For each of 19 crystals that contain carbon, the file records the elastic constant C44 and shear modulus as calculated with PET-MAD-S 1.6 using UPET.

<table>
<tr><th>crystal</th><th>C44 (GPa)</th><th>shear modulus (GPa)</th></tr>
<tr><td>Y6AlGaC2 (Fm-3m)</td><td>61</td><td>65.36</td></tr>
<tr><td>Ta4SiC3 (P6_3/mmc)</td><td>175</td><td>110.63</td></tr>
<tr><td>TiMoC (P31m)</td><td>109</td><td>104.35</td></tr>
<tr><td>Hf2Ti2C3N (R3m)</td><td>187</td><td>176.90</td></tr>
<tr><td>ZrTa4C5 (R-3m)</td><td>203</td><td>148.46</td></tr>
<tr><td>Si6SnC9 (P3m1)</td><td>12</td><td>44.28</td></tr>
<tr><td>MoGeC2 (R3m)</td><td>71</td><td>86.32</td></tr>
<tr><td>ZrSi4C5 (I-4)</td><td>135</td><td>101.30</td></tr>
<tr><td>HfNbC2 (P-6m2)</td><td>130</td><td>127.50</td></tr>
<tr><td>ZrMoC2 (P4/mmm)</td><td>103</td><td>124.78</td></tr>
<tr><td>NbAuGeC (R3m)</td><td>8</td><td>18.99</td></tr>
<tr><td>TiNbAlC (R3m)</td><td>94</td><td>100.85</td></tr>
<tr><td>ZrHfCN (P-6m2)</td><td>108</td><td>141.91</td></tr>
<tr><td>Hf3Mo3C2N4 (P3m1)</td><td>182</td><td>160.87</td></tr>
<tr><td>Zr2Hf2CN2 (I-4m2)</td><td>127</td><td>138.12</td></tr>
<tr><td>Si4Ge3SnC8 (R3m)</td><td>137</td><td>155.59</td></tr>
<tr><td>In2TeC (R3m)</td><td>15</td><td>26.72</td></tr>
<tr><td>Cr2CO (P-6m2)</td><td>210</td><td>173.19</td></tr>
<tr><td>WSi3C4 (P3m1)</td><td>103</td><td>135.42</td></tr>
</table>

Across the set, shear modulus ranges from 18.99 GPa for NbAuGeC to 176.90 GPa for Hf2Ti2C3N. Crystals with a higher elastic constant C44 generally also have a higher shear modulus, although the pattern is not without exceptions. Ta4SiC3 and ZrHfCN go against this tendency. The elastic constant C44 of Ta4SiC3 is higher (175 GPa compared with 108 GPa), but its shear modulus, at 110.63 GPa, is lower than the 141.91 GPa of ZrHfCN. Of the crystals in the table, 4 contain nitrogen. Their mean shear modulus is 154.45 GPa, whereas the others average 101.58 GPa.

The calculations say nothing about whether all of these crystals can be made. Some have only ever been proposed in theory.